For 14 point defects in crystals that contain yttrium I calculated the outward shift of the neighbours and defect formation energy with PBEsol, using the unnamed code, and collected the results below.

\begin{tabular}{lrrrr}
\hline
crystal & crystal structure & defect & mean outward shift of neighbours (Å) & defect formation energy (eV) \\
\hline
YGa3Pt & I-4m2 & Y-on-Pt antisite, cell of 25 atoms & 0.18 & 2.44 \\
YCu & CsCl type & Y vacancy, cell of 31 atoms & 0.18 & 2.37 \\
Y3Sc4N7 & C2/m & Y vacancy (site 1 of 2), cell of 41 atoms & 0.16 & 8.56 \\
LaYO3 & R32 & La-on-Y antisite, cell of 40 atoms & 0.09 & 0.47 \\
Y2GaInN4 & R-3m & In-on-Ga antisite, cell of 32 atoms & 0.07 & 0.36 \\
Y3Hf3CoHg2 & Amm2 & Y-on-Hg antisite, cell of 27 atoms & 0.03 & 1.35 \\
YScInN3 & P3m1 & Y-on-In antisite, cell of 24 atoms & 0.02 & -3.77 \\
LuYB4C4 & P4/m & Y-on-Lu antisite, cell of 40 atoms & 0.01 & -0.31 \\
YZrHf2 & Pmm2 & Hf vacancy (next to 6 Hf, 2 Y and 4 Zr), cell of 31 atoms & 0.01 & 2.71 \\
La2LuYO6 & Pm & O vacancy (next to 1 La, 2 Lu and 1 Y), cell of 29 atoms & 0.00 & 6.50 \\
YCo2Ge2 & I4/mmm & Y vacancy, cell of 24 atoms & 0.00 & 4.22 \\
LaYZn5Pd5 & P3m1 & Zn-on-Pd antisite (next to 3 La, 3 Pd and 6 Zn), cell of 36 atoms & -0.01 & 0.80 \\
YGaO3 & R32 & O vacancy (next to 2 Ga and 2 Y), cell of 39 atoms & -0.10 & 5.54 \\
YAlO3 & Imma & Al-on-Y antisite, cell of 40 atoms & -0.28 & 3.63 \\
\hline
\end{tabular}

I don't see any clear relation between defect formation energy and outward shift of the neighbours in this table. Averaged over the 4 crystals that contain oxygen, the outward shift of the neighbours is -0.07 Å. For the rest it is 0.07 Å.

Note on the defects: they are neutral, and atoms are exchanged with the pure elements in the energies.